For 11 point defects in crystals that contain scandium, the density of states near the Fermi level and defect formation energy were calculated with r2SCAN using the unnamed plane-wave code, and the results are collected below.

| crystal | crystal structure | defect | DOS within 0.4 eV of the Fermi level (states/eV per atom) | defect formation energy (eV) |
|---|---|---|---|---|
| ScNbC2 | R-3m | Sc-on-Nb antisite, cell of 28 atoms | 0.2 | 1.25 |
| LaScPd6 | P4/mmm | La vacancy, cell of 31 atoms | 0.6 | 4.78 |
| Sc2MnPt9 | P4/mmm | H interstitial, cell of 25 atoms | 0.6 | 0.45 |
| Sc5N4 | R-3m | Sc vacancy (site 3 of 3), cell of 35 atoms | 0.2 | 1.62 |
| ScZrGa2Ge2 | Amm2 | Sc-on-Ge antisite (next to 4 Ga, 2 Ge, 4 Sc and 2 Zr), cell of 36 atoms | 0.4 | 0.14 |
| ScNbInC | P6_3mc | Nb-on-In antisite, cell of 32 atoms | 0.5 | 2.05 |
| ScAl2GaP4 | P4/mmm | Ga-on-Sc antisite, +3% biaxial strain in the (001) plane, cell of 32 atoms | 0.3 | 3.39 |
| ScInCu | P6_3/mmc | Sc interstitial, cell of 37 atoms | 0.6 | 1.34 |
| Sc5PN4 | R-3m | Sc vacancy (site 2 of 3), cell of 29 atoms | 0.1 | 6.38 |
| ScNi2 | cubic Laves | Sc-on-Ni antisite, cell of 24 atoms | 0.7 | 2.94 |
| YScCo4B4 | P4/mmm | Y-on-Co antisite, cell of 40 atoms | 0.5 | 5.48 |

No clear trend connects density of states near the Fermi level with defect formation energy in this set. The Sc vacancy in Sc5PN4 sits at the bottom of the density of states near the Fermi level range with 0.1 states/eV per atom, and the Sc-on-Ni antisite in ScNi2 at the top with 0.7 states/eV per atom.

Each defect is neutral, and its energy assumes that atoms are exchanged with the pure elements.